### Comparison of crystals that contain niobium by formation energy, density and density of states near the Fermi level

Below are the formation energy, density and density of states near the Fermi level of 16 crystals that contain niobium, obtained from AM05 calculations in VASP 6.6.1.

| crystal | structure | formation energy (eV/atom) | density (g/cm³) | DOS within 0.2 eV of the Fermi level (states/eV per atom) |
|---|---|---|---|---|
| NbMo3 | Pm-3n | 0.138 | 9.8 | 0.757 |
| NbMoSi | P-62m | −0.630 | 8.0 | 0.387 |
| Nb2AlC | R-3m | −0.441 | 6.4 | 0.539 |
| TaNbCoRu5 | Pmm2 | −0.156 | 12.6 | 1.100 |
| Nb2SbC | P6_3/mmc | −0.463 | 8.5 | 0.562 |
| TaNbPtRu5 | Pmm2 | −0.296 | 14.1 | 0.909 |
| NbAlNiRu | P4mm | −0.392 | 8.4 | 0.860 |
| Nb3B2 | P4/mbm | −0.689 | 8.0 | 0.283 |
| TiNbAsC | P4/mmm | −0.230 | 6.8 | 0.539 |
| NbMo | CsCl type | −0.127 | 9.7 | 0.566 |
| TaNbRu2 | P4/mmm | −0.250 | 12.8 | 0.867 |
| Ta2NbCN2 | Pm | −0.893 | 11.9 | 0.223 |
| TiTaNb2 | P4mm | 0.036 | 9.9 | 1.619 |
| TaNb2C3 | P-3m1 | −0.573 | 10.1 | 0.335 |
| TiNbPC | P4/mmm | −0.587 | 5.9 | 0.489 |
| HfNb2C3 | P-3m1 | −0.709 | 9.7 | 0.300 |

Crystals with a higher formation energy tend to have a higher density of states near the Fermi level as well. Compared with TaNbPtRu5, NbMo has a higher formation energy (−0.127 eV/atom against −0.296 eV/atom) but a lower density of states near the Fermi level (0.566 states/eV per atom against 0.909 states/eV per atom), contrary to the trend.